The values in the table are not measured but calculated: formation energy and band gap for 11 crystals that contain scandium, obtained with PBE in CP2K 2026.2. The mean atomic mass is not a result of the calculations. It follows directly from the chemical formula.

| crystal | mean atomic mass (u) | formation energy (eV/atom) | band gap (eV) |
|---|---|---|---|
| Sr4ScNbS8 (C2/m) | 53.2 | −1.6906 | 0.3 |
| Sc5GaN6 (C2/m) | 31.5 | −1.6446 | 0.3 |
| Sc4InN5 (I4/m) | 36.5 | −1.5137 | 1.0 |
| Y3Sc2GaN6 (P3m1) | 42.5 | −1.4963 | 0.4 |
| Sc3GaN4 (I4/mmm) | 32.6 | −1.4499 | 0.6 |
| YSc3InN5 (Cm) | 40.9 | −1.4439 | 0.8 |
| Y2ScInN4 (R-3m) | 49.2 | −1.2896 | 0.8 |
| Sc4GaIn2N7 (Imm2) | 41.2 | −1.0011 | 1.1 |
| ScAlIn2N4 (Fmmm) | 44.7 | −0.5264 | 0.9 |
| ScGa3 (Cu3Au type) | 63.5 | −0.5014 | 0.0 |
| ScInBN3 (P-3m1) | 35.4 | −0.0999 | 0.0 |

For this set, the formation energy and the band gap appear to be unrelated. With formation energies of −1.5137 eV/atom and −1.4963 eV/atom, Sc4InN5 and Y3Sc2GaN6 are close in formation energy, but their band gaps (1.0 eV and 0.4 eV) are not. The 6 crystals that contain indium have a mean band gap of 0.8 eV. The others have a mean of 0.3 eV.